# Table of mean nearest-neighbour distance, density and band gap for crystals of space group Pmm2 that contain oxygen

For 12 crystals of space group Pmm2 that contain oxygen, I computed the mean nearest-neighbour distance, density and band gap with Quantum ESPRESSO 7.5 at the PBEsol level, and the results are collected in the following table.

| crystal | mean nearest-neighbour distance (Å) | density (g/cm³) | band gap (eV) |
|---|---|---|---|
| CsLiTa2O6 | 1.98 | 5.6 | 2.756 |
| SrHfTiPbO6 | 2.06 | 7.8 | 2.424 |
| ZrSnPb2O6 | 2.13 | 8.5 | 2.286 |
| HfTi2Pb3O9 | 2.02 | 8.8 | 2.058 |
| Na2TaNbO6 | 2.05 | 5.6 | 1.985 |
| Li2TaNbO6 | 1.93 | 5.2 | 1.906 |
| Zr2HfSiO8 | 1.98 | 6.8 | 1.833 |
| K2TaNbO6 | 2.11 | 5.9 | 1.826 |
| ZrHf2GeO8 | 2.00 | 8.4 | 1.137 |
| Ba2ScNbO6 | 2.14 | 6.1 | 1.120 |
| Zr2HfNbO8 | 2.06 | 7.5 | 0.000 |
| KInSeO | 2.35 | 4.1 | 0.000 |

In this table, the band gap and the density show no clear relation to each other. The series Li2TaNbO6 5.2 g/cm³, Na2TaNbO6 5.6 g/cm³, K2TaNbO6 5.9 g/cm³ differs in one element only, taken from successive rows of one group. Along it, the density rises each time. Measured band gaps are usually larger than those calculated with PBEsol.